Computed minimum direct gaps for crystals of three elements

For 9 crystals of three elements, we calculated the minimum direct gaps with mBJ in VASP, and the results are collected in the table below. Structural relaxation had been carried out beforehand with r2SCAN. Only the mean atomic mass is derived from the formula, not from the calculations.

| crystal | structure | mean atomic mass (u) | minimum direct gap (eV) |
|---|---|---|---|
| GaIn2Sb3 | Imm2 | 110.8 | 0.359 |
| LuVS4 | I4_1/amd | 59.0 | 1.158 |
| Sc4AlN5 | Immm | 27.7 | 1.675 |
| CaCu2O2 | I4_1/amd | 39.8 | 1.968 |
| Mg4Cd3O7 | Imm2 | 39.0 | 2.981 |
| Ca3WO6 | Fm-3m | 40.0 | 3.969 |
| MgZnO2 | Pmmn | 30.4 | 4.801 |
| GaHO2 | Pmn2_1 | 25.7 | 5.488 |
| SiGeO4 | I-4 | 27.5 | 7.701 |

There is a clear tendency for the mean atomic mass to be lower in crystals whose minimum direct gap is larger. For Ca3WO6 and Sc4AlN5, the trend does not hold: the minimum direct gap is 3.969 eV for Ca3WO6 and 1.675 eV for Sc4AlN5, whereas the mean atomic mass is 40.0 u and 27.7 u, respectively, so the mean atomic mass of Ca3WO6 is higher. SiGeO4 shows the largest minimum direct gap in the set, 7.701 eV, and GaIn2Sb3 the smallest, 0.359 eV.